Table of films that contain tungsten with work function and density of states near the Fermi level

Below are work function and density of states near the Fermi level for 8 films that contain tungsten. All numbers come from our own BLYP calculations in SIESTA. Before these calculations, another method, PBEsol, relaxes the crystal structures.

```
crystal        crystal structure    film  work function (eV)  DOS within 0.2 eV of the Fermi level (states/eV per atom)
Ta2WMoN4(010)                 Cm   7.6 Å                 3.4                                                      0.443
WO2(100)                  rutile   5.0 Å                 5.9                                                      0.520
W2Mo(001)                 I4/mmm  18.9 Å                 3.2                                                      0.813
TaVWSi6(110)                I4mm   6.8 Å                 3.6                                                      0.817
CoWP(010)                   Pnma   7.4 Å                 4.2                                                      0.926
AgW3(111)             Cu3Au type   9.2 Å                 4.5                                                      0.946
AlW2(001)                   Fmmm   6.5 Å                 4.9                                                      1.228
HfCoW(110)                  Fmmm   4.3 Å                 3.2                                                      1.315
```

We find no clear link between the work function and the density of states near the Fermi level for these crystals.